Calculated volume per atom and density of states near the Fermi level of crystals of space group C2/m that contain platinum

Calculations with r2SCAN, carried out in VASP, give the volume per atom and density of states near the Fermi level of the 12 crystals of space group C2/m that contain platinum listed below.

| crystal | volume per atom (Å³) | DOS within 0.2 eV of the Fermi level (states/eV per atom) |
|---|---|---|
| Pt4SiGe | 16.1 | 0.24 |
| Cu5Pt | 12.2 | 0.30 |
| Cu3Pt | 12.6 | 0.34 |
| Na4PtRuSb4 | 25.3 | 0.35 |
| Pt2W3Si4 | 14.4 | 0.45 |
| Hf4CdPt | 20.3 | 0.55 |
| Hf4ZnPt | 19.3 | 0.58 |
| MgHf4Pt | 20.2 | 0.61 |
| CuPt | 13.6 | 0.62 |
| TaPt5 | 15.6 | 0.63 |
| Ag2Pt3 | 16.0 | 0.74 |
| PtRu2 | 14.2 | 0.92 |

Of all the entries, Na4PtRuSb4 reaches the largest volume per atom and Cu5Pt the smallest volume per atom, at 25.3 Å³ and 12.2 Å³ respectively. As far as this table shows, the density of states near the Fermi level cannot be told from the volume per atom. A mean volume per atom of 12.8 Å³ is found for the 3 crystals that contain copper, compared with 17.9 Å³ for the others.